# Calculated electron affinity and ionisation energy of films with (010) faces

For 11 films with (010) faces, the electron affinity and ionisation energy were calculated with rev-vdW-DF2 using CP2K, and the results are collected below. Before the property calculations, each structure was relaxed with PBEsol.

| crystal | crystal structure | film | electron affinity (eV) | ionisation energy (eV) |
|---|---|---|---|---|
| HfTiRuN3(010) | Imm2 | 8.3 Å | 3.84 | 3.924 |
| ScAlN2(010) | Cm | 15.4 Å | 2.27 | 4.153 |
| GeSnTe2(010) | Cm | 6.5 Å | 4.23 | 4.526 |
| GeSnSb2Te3Se2(010) | Cm | 5.9 Å | 3.81 | 4.570 |
| BaS2(010) | C2/c | 9.4 Å | 2.88 | 4.582 |
| Ge4SnTe5(010) | Cm | 8.4 Å | 4.04 | 4.594 |
| Ge5C3(010) | Cm | 5.0 Å | 4.23 | 4.880 |
| Al2Ga3Sb4As(010) | Cm | 4.3 Å | 3.77 | 4.981 |
| PdSeS(010) | Pca2_1 | 5.9 Å | 4.54 | 5.389 |
| AlGaIn3P5(010) | Imm2 | 4.0 Å | 4.01 | 5.614 |
| Y2Si2O7(010) | P2_1/c | 10.8 Å | 2.66 | 6.740 |

The values of ionisation energy scatter without a clear dependence on electron affinity.